Here are 6 point defects in crystals that contain tungsten, and for each one we've got the defect formation energy and maximum atomic spin moment, computed with rev-vdW-DF2 using VASP 6.6.1.

| crystal | crystal structure | defect | defect formation energy (eV) | max. spin moment of an atom (μB) |
|---|---|---|---|---|
| WMoTe3S | P-3m1 | W vacancy, cell of 35 atoms | 2.56 | 0.0 |
| WMo3Te8 | P-6m2 | Mo-on-Te antisite (site 3 of 4), cell of 36 atoms | 4.04 | 0.0 |
| WMo3Te6Se2 | P3m1 | W-on-Te antisite (site 5 of 6), cell of 36 atoms | 4.66 | 0.0 |
| WMo3Se8 | Pmm2 | Mo-on-Se antisite (site 4 of 4), cell of 24 atoms | 4.94 | 1.5 |
| WMoSe4 | P-6m2 | Mo-on-Se antisite (next to 3 Mo), cell of 24 atoms | 4.96 | 1.5 |
| W2Se3S | P-3m1 | W-on-Se antisite (site 1 of 3), cell of 36 atoms | 5.78 | 1.1 |

The W-on-Se antisite in W2Se3S has the highest defect formation energy here, 5.78 eV. At the other end is the W vacancy in WMoTe3S, with 2.56 eV. In most cases, a crystal with a larger maximum atomic spin moment also has a higher defect formation energy. The Mo-on-Se antisite in WMo3Se8 and the W-on-Se antisite in W2Se3S don't follow the trend. The maximum atomic spin moment of the Mo-on-Se antisite in WMo3Se8 is 1.5 μB, that of the W-on-Se antisite in W2Se3S 1.1 μB, yet the Mo-on-Se antisite in WMo3Se8 has the lower defect formation energy: 4.94 eV against 5.78 eV. If you split off the 3 crystals that contain tellurium, their average defect formation energy is 3.75 eV, compared with 5.23 eV for the others. The defect energies are for neutral defects, with atoms exchanged with the pure elements.